**Calculated mean nearest-neighbour distance and band gap of films with (11-20) faces**

We report the mean nearest-neighbour distance and band gap of 8 films with (11-20) faces. Every value results from a calculation with r2SCAN in the unnamed code.

```
crystal,crystal structure,film,mean nearest-neighbour distance (Å),band gap (eV)
LiTaO3(11-20),R3c,5.2 Å,1.860,4.440
SnPbSe2(11-20),R-3m,8.7 Å,2.784,1.176
Nb2SbC(11-20),P6_3/mmc,8.3 Å,2.322,0.000
ScInN2(11-20),R-3m,4.9 Å,2.201,0.000
WC(11-20),–,"9 Å, C at the surface",1.990,0.000
CuBi(11-20),NiAs type,8.8 Å,2.631,0.000
Sc4GaPt3(11-20),R-3m,4.6 Å,2.666,0.000
CoNiPtSi3(11-20),R3m,7.4 Å,2.259,0.000
```

The largest mean nearest-neighbour distance belongs to SnPbSe2(11-20) (2.784 Å) and the smallest mean nearest-neighbour distance to LiTaO3(11-20) (1.860 Å). The entries do not reveal a consistent dependence of the mean nearest-neighbour distance on the band gap.